In the table, 14 crystals of space group P-4m2 that contain phosphorus appear with their band gap and density. Each value was calculated with r2SCAN in VASP. It should be kept in mind that calculations like these do not show whether all of these crystals can be made. Some exist only on paper.

```
crystal     band gap (eV)  density (g/cm³)
GaAlP2                1.9             3.23
Al3InP4               1.9             3.06
Al3InAs2P2            1.7             3.70
LiIn3P2Te2            1.1             4.77
ZnSiP2                1.0             3.43
In4AsP3               0.8             4.93
KIn3P2Te2             0.6             4.32
Ga3CuP2Te2            0.6             5.20
CdSnP2                0.3             4.78
In6SbAs2P3            0.2             5.19
Mg2SnP2               0.0             3.61
CdPbP2                0.0             5.85
In4SbP2N              0.0             5.51
Th2BiPTe2             0.0             9.17
```

In this set, the density ranged from 3.06 g/cm³ for Al3InP4 to 9.17 g/cm³ for Th2BiPTe2. When the crystals were compared by density and by band gap, a higher density was mostly matched by a smaller band gap. For In4AsP3 compared with Mg2SnP2, the tendency was reversed. The density was 4.93 g/cm³ against 3.61 g/cm³, while the band gap was 0.8 eV against 0.0 eV, so In4AsP3 had the higher density and still the larger band gap.